## Table of formation energy, density and band gap for crystals that contain oxygen

Below are 15 crystals that contain oxygen with their formation energy, density and band gap. The values come from calculations with PBEsol, run in GPAW 26.7.0.

| crystal | formation energy (eV/atom) | density (g/cm³) | band gap (eV) |
|---|---|---|---|
| Mg3ZnSi2O8 (P-3m1) | −2.567 | 3.6 | 3.98 |
| ZnCoO2 (Cm) | −1.002 | 5.7 | 0.00 |
| Zn3SnO4 (P3m1) | −1.297 | 6.0 | 0.00 |
| Hf2SnO6 (C222) | −2.535 | 4.3 | 3.69 |
| YTaO4 (P2/c) | −3.335 | 7.7 | 3.97 |
| BaMnO3 (P6_3/mmc) | −2.283 | 5.9 | 0.00 |
| Ba2ZrHfO6 (I4/m) | −3.395 | 7.3 | 3.30 |
| ZnCd2Sn3O6 (Cm) | −1.266 | 5.9 | 1.06 |
| TiSnO3 (P4mm) | −2.342 | 5.5 | 0.87 |
| NbVIr2O8 (Pmmm) | −1.688 | 8.5 | 0.00 |
| ZrHfSn2O6 (Pmm2) | −2.496 | 7.1 | 1.27 |
| PtSnO2 (R-3m) | −0.683 | 10.0 | 0.00 |
| K2Y2SO3 (Pm) | −2.550 | 3.8 | 2.69 |
| MgPdO2 (R-3m) | −1.200 | 6.5 | 0.00 |
| KNaNb2O6 (Pmm2) | −2.593 | 4.5 | 2.09 |

Crystals with a higher formation energy mostly have a smaller band gap. One exception is Mg3ZnSi2O8. It has a higher formation energy than Ba2ZrHfO6 (−2.567 eV/atom against −3.395 eV/atom), but a larger band gap (3.98 eV against 3.30 eV). Mean formation energy of the 3 crystals that contain hafnium: −2.809 eV/atom. Mean formation energy of the others: −1.901 eV/atom. Compare Mg3ZnSi2O8 (formation energy −2.567 eV/atom) with KNaNb2O6 (formation energy −2.593 eV/atom). The formation energy is nearly the same. The band gap is not: 3.98 eV against 2.09 eV. The formation energy is highest for PtSnO2 (−0.683 eV/atom) and lowest for Ba2ZrHfO6 (−3.395 eV/atom).